# Comparison of crystals that contain nitrogen by formation energy, density and density of states near the Fermi level

We calculated the formation energy, density and density of states near the Fermi level for 9 crystals that contain nitrogen using PBEsol in GPAW 26.7.0, and the results are gathered in the table. No calculation is behind the mean atomic mass. It is fixed by the composition given in the formula.

```
crystal          formation energy (eV/atom)  density (g/cm³)  mean atomic mass (u)  DOS within 0.2 eV of the Fermi level (states/eV per atom)
Ta6CN2 (P312)                         −0.93             15.7                   125                                                      0.298
WN (C2/m)                             −0.27             15.4                    99                                                      0.207
Ta4N5 (I4/m)                          −1.25             13.3                    88                                                      0.172
TiTa2N (P4/nmm)                       −0.86             12.7                   106                                                      0.614
HfMoN2 (Pnnm)                         −1.08             11.7                    76                                                      0.425
ZrHfN2 (R-3m)                         −1.94             10.7                    74                                                      0.311
TaNb2CN2 (I4mm)                       −1.00             10.6                    68                                                      0.450
HfTiN2 (P-3m1)                        −1.56              9.8                    64                                                      0.423
Cd2NF (R-3m)                          −0.44              7.6                    64                                                      0.158
```

As a rough rule in this set, the higher the mean atomic mass, the higher the density, with some pairs breaking the pattern. TiTa2N runs against this trend. Its mean atomic mass is higher than that of WN (106 u against 99 u), yet its density is lower (12.7 g/cm³ against 15.4 g/cm³). The volume per atom of TiTa2N is 13.86 Å³, that of WN only 10.68 Å³. This is why TiTa2N ends up less dense although its atoms are heavier, since density is mass per atom over volume per atom. Of all entries, Ta6CN2 has the highest density (15.7 g/cm³) and Cd2NF has the lowest density (7.6 g/cm³).